We calculate the Fermi velocity and volume per atom of 15 crystals of space group Pmmm. We use LDA and run the calculations in GPAW. The table below shows the results.

| crystal | mean Fermi velocity (×10⁵ m/s) | volume per atom (Å³) |
|---|---|---|
| TiCoNiIr | 2.92 | 11.87 |
| CoNiIrMo | 2.45 | 12.08 |
| CoNiIrW | 2.64 | 12.16 |
| NbCoNiIr | 2.63 | 12.45 |
| TaCoNiIr | 2.54 | 12.49 |
| CoIrRuW | 4.90 | 12.92 |
| TaCoIrRu | 4.01 | 13.28 |
| Al3Ni | 8.05 | 13.48 |
| TiMoSi2 | 5.02 | 13.76 |
| AlCuAgPt | 6.91 | 13.82 |
| ZrTiSi2 | 4.71 | 15.44 |
| TaW2Mo | 7.85 | 15.64 |
| TiTaW2 | 4.83 | 15.65 |
| TaNbW2 | 7.05 | 16.07 |
| TiTaNb2 | 4.21 | 16.71 |

Crystals with a higher Fermi velocity mostly have a larger volume per atom as well. TiTaNb2 has a Fermi velocity of 4.21 ×10⁵ m/s and a volume per atom of 16.71 Å³. Al3Ni has a higher Fermi velocity, 8.05 ×10⁵ m/s. Its volume per atom, 13.48 Å³, is nonetheless smaller. This pair goes against the trend.